### Shear modulus, maximum zone-centre phonon frequency without LO shift, mean nearest-neighbour distance and bulk modulus of crystals of four elements

Calculations with PBE in CP2K gave the shear modulus, maximum zone-centre phonon frequency without LO shift, mean nearest-neighbour distance and bulk modulus listed here for 7 crystals of four elements.

```
crystal     structure  shear modulus (GPa)  max. phonon at Γ, no LO shift (cm⁻¹)  mean nearest-neighbour distance (Å)  bulk modulus (GPa)
LiRePb2O6       Fm-3m                   36                                   794                                 2.10                94.0
ScInCu2O4       P-3m1                   40                                   696                                 1.94               126.9
Zn2GePbO6          R3                   63                                   589                                 1.99               147.5
In4AsP2N          R3m                   27                                   468                                 2.46                61.2
KLiPbN2         P-4m2                   18                                   444                                 2.39                41.6
SrLi3GaTe4      P-43m                    9                                   370                                 2.80                30.2
Cd4Te2SeS          Pm                   13                                   244                                 2.68                40.6
```

SrLi3GaTe4 has the largest mean nearest-neighbour distance, 2.80 Å, while ScInCu2O4 has the smallest, 1.94 Å. Across the table, the mean nearest-neighbour distance tends to be smaller in crystals whose shear modulus is higher. Zn2GePbO6 and ScInCu2O4 go against this tendency. The shear modulus of Zn2GePbO6 is higher (63 GPa against 40 GPa), yet its mean nearest-neighbour distance is larger: 1.99 Å against 1.94 Å.